### Crystals of space group P-3m1: calculated volume per atom and density of states near the Fermi level

Below are calculated values of the volume per atom and density of states near the Fermi level for 10 crystals of space group P-3m1. The method is PBE, and the program is VASP. The mean atomic mass follows directly from the formula. No calculation is needed for it.

\begin{tabular}{lrrr}
\hline
crystal & mean atomic mass (u) & volume per atom (Å³) & DOS within 0.2 eV of the Fermi level (states/eV per atom) \\
\hline
Pt2Ru3 & 138.7 & 16.556 & 1.4 \\
CoPtTe2 & 127.3 & 19.905 & 0.8 \\
Mn3Co2Ni & 56.9 & 11.969 & 0.7 \\
Al6Co2Ni & 37.6 & 15.158 & 0.6 \\
Ni3RuSi2 & 55.6 & 11.553 & 0.6 \\
Nb4BPS2 & 59.7 & 15.054 & 0.5 \\
HgSn2Te2Se & 128.7 & 29.772 & 0.4 \\
Ga3Ni2 & 65.3 & 14.160 & 0.3 \\
Zn3TeSe2 & 80.3 & 20.884 & 0.3 \\
AlWN2 & 59.7 & 9.361 & 0.2 \\
\hline
\end{tabular}

In most cases, a higher mean atomic mass goes with a larger volume per atom. Compare AlWN2 with Al6Co2Ni. The mean atomic mass is higher for AlWN2 (59.7 u) than for Al6Co2Ni (37.6 u). Still, the volume per atom of AlWN2 is smaller, at 9.361 Å³ against 15.158 Å³.

With PBE, volumes tend to be slightly larger than measured, and densities slightly lower.